The data set covers 7 crystals of space group Amm2 that contain silicon. For each of them it gives the density of states near the Fermi level and density, calculated with r2SCAN using GPAW.

```
crystal      DOS within 0.2 eV of the Fermi level (states/eV per atom)  density (g/cm³)
Ti2TaPd3Si3                                                        0.4              8.4
Mo2Si3Ge                                                           0.1              7.0
Si7C                                                               0.1              2.5
HfWSi4                                                             0.4              8.7
Ni4Si3Ge                                                           0.3              6.9
Pd5IrSi2Ge                                                         0.3             10.7
Pd4Si3Ge2                                                          0.3              7.6
```

Across the table, a higher density of states near the Fermi level is mostly found in crystals whose density is higher. One exception is Pd5IrSi2Ge: its density is higher than that of Ti2TaPd3Si3 (10.7 g/cm³ against 8.4 g/cm³), yet its density of states near the Fermi level is lower, at 0.3 states/eV per atom against 0.4 states/eV per atom.